For each of 13 films that contain titanium, density of states near the Fermi level and work function are given. These were obtained with PBE, run in CP2K. Relaxation of the structures was done earlier, with PBEsol, a different method.

```
crystal         crystal structure                    film  DOS within 0.2 eV of the Fermi level (states/eV per atom)  work function (eV)
HfTiSi3Ge(100)                 C2                   8.6 Å                                                       0.46                4.06
ZrTi2N2O(110)                I4mm                   8.7 Å                                                       0.49                2.36
ZrTi3N4(010)                 C2/m                   7.6 Å                                                       0.51                2.89
TiAlNi2(110)                    –  8 Å, Ti at the surface                                                       0.59                4.15
TiPtSi2(100)               Pmn2_1                   4.0 Å                                                       0.61                4.69
TiTaC(110)                   Imma                   4.3 Å                                                       0.62                4.07
TiNbAlC(10-10)              P-3m1                   8.0 Å                                                       0.64                3.91
TiSi(100)                    Cmmm                   7.2 Å                                                       0.68                3.92
TiAl3Cu(11-20)               P3m1                   4.2 Å                                                       0.76                4.21
TiNiGe2(100)               Pmn2_1                   5.8 Å                                                       0.79                4.41
TiZn2Pd(110)               P4/mmm                   6.4 Å                                                       0.80                4.41
TiTa(100)                    Cmmm                   6.5 Å                                                       1.36                3.54
ZrTi(10-10)                 P-3m1                   5.3 Å                                                       1.62                3.80
```

Of all entries, ZrTi(10-10) has the highest density of states near the Fermi level (1.62 states/eV per atom) and HfTiSi3Ge(100) the lowest (0.46 states/eV per atom). The work function and the density of states near the Fermi level vary independently of each other in this set, as far as can be seen.